The values in the table below are the mean nearest-neighbour distance and density of 7 crystals of space group Fmm2, calculated with LDA using VASP. Unlike the other columns, the mean atomic mass was not calculated but simply taken from the formula.

```
crystal      mean nearest-neighbour distance (Å)  density (g/cm³)  mean atomic mass (u)
NbWMo                                       2.70             13.0                124.23
MnCo2Ni2W3                                  2.47             14.6                105.21
Ga2In2Te3Se                                 2.71              6.5                103.86
SiGe5Sn2                                    2.48              5.2                 78.58
Zn2AlAgS2O2                                 2.02              5.0                 45.22
SiC3                                        1.64              3.2                 16.03
BN                                          1.44              2.4                 12.41
```

The mean nearest-neighbour distance and the mean atomic mass broadly go together here, so that a larger mean nearest-neighbour distance usually comes with a higher mean atomic mass. An example that does not follow the pattern is Ga2In2Te3Se, whose mean nearest-neighbour distance of 2.71 Å exceeds the 2.70 Å of NbWMo, while the mean atomic mass of Ga2In2Te3Se (103.86 u) is lower than that of NbWMo (124.23 u). Ga2In2Te3Se comes out with the largest mean nearest-neighbour distance in the table (2.71 Å), and BN with the smallest mean nearest-neighbour distance (1.44 Å).